Crystals of space group R-3c and their band gaps

Listed here are 10 crystals of space group R-3c with their band gaps. The values come from calculations with LDA, run in CP2K. The geometries used here come from an earlier relaxation with PBEsol. Being fixed by the formula, the mean atomic mass is listed for reference and was not calculated.

```
crystal  mean atomic mass (u)  band gap (eV)
In2S3                      65          0.244
LaAlO3                     43          3.889
YNiO3                      39          0.000
InBO3                      35          2.754
GaF3                       32          4.737
Cr2O3                      30          1.324
V2O3                       30          0.000
CrF3                       27          0.931
VF3                        27          0.000
MnCO3                      23          1.762
```

In this set, the mean atomic mass does not follow the band gap in any recognizable way. Compared with measurements, band gaps from LDA are usually too small.